## Crystals that contain ruthenium: Poisson's ratio and Young's modulus

This table holds calculated Poisson's ratio and Young's modulus for 19 crystals that contain ruthenium. The method was SevenNet-0, and the program was SevenNet 0.13.0. The mean atomic masses are fixed by the formulas and were not calculated.

\begin{tabular}{lrrr}
\hline
crystal & Poisson's ratio & Young's modulus (GPa) & mean atomic mass (u) \\
\hline
TaRuO4 (P2\_1/c) & 0.353 & 214 & 57.7 \\
NiPtRu2 (P3m1) & 0.400 & 181 & 114.0 \\
NbRuO4 (P2\_1/c) & 0.372 & 180 & 43.0 \\
Sr2ZrRuO6 (P4/mmm) & 0.310 & 177 & 46.4 \\
Zr2TaRuO8 (Imm2) & 0.355 & 167 & 49.4 \\
TiRu (CsCl type) & 0.388 & 142 & 74.5 \\
Ni2Pt12Ru (I4/m) & 0.400 & 132 & 170.6 \\
AgRh2Ru (P3m1) & 0.406 & 122 & 103.7 \\
Ir3Ru7 (P-6m2) & 0.433 & 119 & 128.4 \\
FeRu (R-3m) & 0.440 & 118 & 78.5 \\
TiCoRhRu (Pmmm) & 0.407 & 118 & 77.7 \\
Ni3RuSi4 (R3) & 0.410 & 96 & 48.7 \\
Ti2Ta2NbRu5 (P4/mmm) & 0.432 & 94 & 105.6 \\
TiRu2MoSi2 (Pmc2\_1) & 0.425 & 89 & 67.0 \\
IrRu6 (P-3m1) & 0.454 & 81 & 114.1 \\
HfRu (CsCl type) & 0.435 & 78 & 139.8 \\
Cu2AgRu (P3m1) & 0.405 & 67 & 84.0 \\
Pd3RuSi8 (Pm-3m) & 0.461 & 30 & 53.8 \\
NiRuSi4 (R-3m) & 0.488 & 10 & 45.4 \\
\hline
\end{tabular}

- The Young's modulus is highest for TaRuO4 and lowest for NiRuSi4.
- Broadly, Poisson's ratio falls as Young's modulus rises.
- The tendency fails for FeRu and Cu2AgRu: Young's modulus 118 GPa against 67 GPa, Poisson's ratio 0.440 against 0.405. The crystal with the higher Young's modulus, FeRu, has the higher Poisson's ratio.
- Averaged over the 4 crystals that contain oxygen, the Young's modulus is 184 GPa, against 98 GPa for the rest.